Calculated maximum atomic spin moment, degree of spin polarisation near the Fermi level and density of states near the Fermi level of crystals that contain rhodium

The table lists the maximum atomic spin moment, degree of spin polarisation near the Fermi level and density of states near the Fermi level of 20 crystals that contain rhodium, calculated with PBEsol in FLEUR.

```
crystal     structure  max. spin moment of an atom (μB)  degree of spin polarisation (%)  DOS within 0.2 eV of the Fermi level (states/eV per atom)
GdIn5Rh        P4/mmm                               6.9                             28.4                                                      0.401
LuMnRh2       Heusler                               3.7                             45.4                                                      0.457
Rh2Pb2O5       P4/mmm                               0.7                             21.6                                                      0.748
Al2CoRh          C2/m                               0.6                              5.6                                                      0.772
Co2AgRh          P3m1                               1.8                             25.2                                                      0.779
FeNiPdRh         Pmmm                               3.1                              6.6                                                      0.803
Co2RhW         P4/mmm                               0.2                              0.8                                                      0.813
CaRh2O6         P-31m                               0.4                             37.5                                                      0.834
CrFeRh4Ge2       R-3m                               3.0                             22.0                                                      0.997
Fe3RhN          Pm-3m                               2.3                             14.2                                                      1.096
NiCuRh           P3m1                               0.7                             28.4                                                      1.162
Co5Rh            C2/m                               1.8                             47.7                                                      1.274
Cu2PtRh        P4/mmm                               0.6                             26.0                                                      1.337
FeRh2Sn       Heusler                               3.1                             69.2                                                      1.358
Co2RhIr          R-3m                               1.6                             12.3                                                      1.431
Co2Rh            C2/m                               1.7                             16.4                                                      1.464
CoRh             C2/m                               1.5                              1.2                                                      1.626
SmIn5Rh        P4/mmm                               5.6                             80.6                                                      1.730
NiPtRh2          P3m1                               0.6                              7.5                                                      1.891
DyIn5Rh        P4/mmm                               4.7                             88.3                                                      2.445
```

The density of states near the Fermi level does not follow the degree of spin polarisation near the Fermi level in any clear way. Density of states near the Fermi level: maximum 2.445 states/eV per atom (DyIn5Rh), minimum 0.401 states/eV per atom (GdIn5Rh).